## Lattice parameter a, density and minimum direct gap of crystals with the cubic perovskite structure

We calculate the lattice parameter a, density and minimum direct gap of 9 crystals with the cubic perovskite structure with optB86b-vdW in VASP, and the following table reports the results. Unlike the other columns, the mean atomic mass requires no calculation, since the formula determines it.

| crystal | a (Å) | mean atomic mass (u) | density (g/cm³) | minimum direct gap (eV) |
|---|---|---|---|---|
| LaAlO3 | 3.790 | 42.78 | 6.52 | 3.7 |
| CaTiO3 | 3.862 | 27.19 | 3.92 | 2.3 |
| TiGeO3 | 3.866 | 33.70 | 4.84 | 2.2 |
| SrTiO3 | 3.917 | 36.70 | 5.07 | 2.2 |
| PbTiO3 | 3.935 | 60.61 | 8.26 | 1.6 |
| BaTiO3 | 4.008 | 46.64 | 6.01 | 1.8 |
| SrSnO3 | 4.083 | 50.87 | 6.20 | 2.1 |
| SrHfO3 | 4.114 | 62.82 | 7.49 | 4.1 |
| SrZrO3 | 4.151 | 45.37 | 5.27 | 3.6 |

For the minimum direct gap, SrHfO3 marks the upper end of the table at 4.1 eV, and PbTiO3 marks the lower end at 1.6 eV. Knowing the mean atomic mass of a crystal in this table tells little about its minimum direct gap. We see a steady rise in the minimum direct gap when a single element moves down its group: SrTiO3 2.2 eV, SrZrO3 3.6 eV, SrHfO3 4.1 eV.